The following 8 crystals that contain sulfur were calculated with LDA in VASP, and the table reports their formation energy and density.

| crystal | structure | formation energy (eV/atom) | density (g/cm³) |
|---|---|---|---|
| Hg5Te4S | R3m | -0.136 | 8.077 |
| Hg4SeS3 | P-43m | -0.229 | 7.912 |
| CdHg5Te3S3 | P3m1 | -0.184 | 7.610 |
| Y4Se3S | Pm-3m | -1.990 | 5.923 |
| MgZnCd4Se5S | Pm | -0.686 | 5.259 |
| SrNbSO2 | P4/mmm | -2.602 | 5.202 |
| Zn3SeS2 | Imm2 | -0.811 | 4.785 |
| Cr2S3 | R-3 | -0.764 | 4.511 |

- Among the crystals listed, Hg5Te4S has the highest density, at 8.077 g/cm³, while Cr2S3 has the lowest, at 4.511 g/cm³.
- There is a general tendency for the density to increase along with the formation energy, with some departures from it.
- The trend does not hold for Cr2S3 and Y4Se3S. Although the formation energy of Cr2S3 is higher (-0.764 eV/atom compared with -1.990 eV/atom), its density of 4.511 g/cm³ is lower than the 5.923 g/cm³ of Y4Se3S.
- Splitting the table by whether the crystals contain mercury gives mean densities of 7.866 g/cm³ for those 3 and 5.136 g/cm³ for the rest.